Properties of crystals that contain gallium: minimum optical phonon frequency, density and maximum zone-centre phonon frequency without LO shift

Using UPET, the minimum optical phonon frequency, density and maximum zone-centre phonon frequency without LO shift of 18 crystals that contain gallium were calculated with PET-OMAD-S. The results are tabulated below. The mean atomic mass was obtained from the formula, not from the calculations.

```
crystal            mean atomic mass (u)  min. optical phonon at Γ (cm⁻¹)  density (g/cm³)  max. phonon at Γ, no LO shift (cm⁻¹)
Zn3Ga2Pt3 (Pmm2)                  115.1                               46           13.232                                 228.7
TaGaCu2 (Heusler)                  94.4                              150           11.507                                 187.3
Sc2GaIn3N6 (P4mm)                  49.0                             −117            6.962                                 691.7
Ti3V3GaGe (R3)                     54.8                              121            6.390                                 270.0
GaInSb2N4 (I-4)                    60.5                             −224            6.372                                 536.0
AlGa2In3N6 (P31m)                  49.6                              107            6.209                                 688.5
GaInAsN (P3m1)                     68.4                               65            6.087                                 529.3
GaBSb2 (R3m)                       81.0                               57            5.907                                 544.1
Y3Sc2GaN6 (P3m1)                   42.5                               70            5.700                                 614.3
Ga3In3Sb5P (Cm)                    99.5                               33            5.541                                 320.2
GaSbAs2 (Pm)                       85.3                               22            5.319                                 258.0
CaGaSnH (P3m1)                     57.4                              134            4.893                                1248.5
CaGa2As2 (R-3m)                    65.9                               73            4.838                                 271.8
Ga3SbP2 (I-4m2)                    65.5                               64            4.803                                 335.8
Al2GaAs2N (P3m1)                   47.9                               55            4.363                                 652.8
Al2Ga2PN3 (Pmm2)                   33.3                              111            4.312                                 664.6
Ga2S3 (Cc)                         47.1                               70            3.669                                 393.1
Ga2B2SbN3 (Amm2)                   40.6                              −35            3.068                                1785.2
```

In general, the mean atomic mass is lower where the maximum zone-centre phonon frequency without LO shift is higher. One exception is given by GaBSb2 and Ti3V3GaGe, with values of maximum zone-centre phonon frequency without LO shift of 544.1 cm⁻¹ and 270.0 cm⁻¹ and values of mean atomic mass of 81.0 u and 54.8 u. Here the crystal with the higher maximum zone-centre phonon frequency without LO shift, GaBSb2, has the higher mean atomic mass. A second departure is seen between CaGaSnH and Y3Sc2GaN6. The maximum zone-centre phonon frequency without LO shift is higher for CaGaSnH (1248.5 cm⁻¹) than for Y3Sc2GaN6 (614.3 cm⁻¹), whereas the mean atomic mass is higher for CaGaSnH (57.4 u) than for Y3Sc2GaN6 (42.5 u). A mean maximum zone-centre phonon frequency without LO shift of 770.3 cm⁻¹ is found for the 8 crystals that contain nitrogen. For the others, the mean is 405.8 cm⁻¹.

In the phonon table, negative frequencies are used to denote imaginary modes. Their presence indicates that the structure is not stable in this form.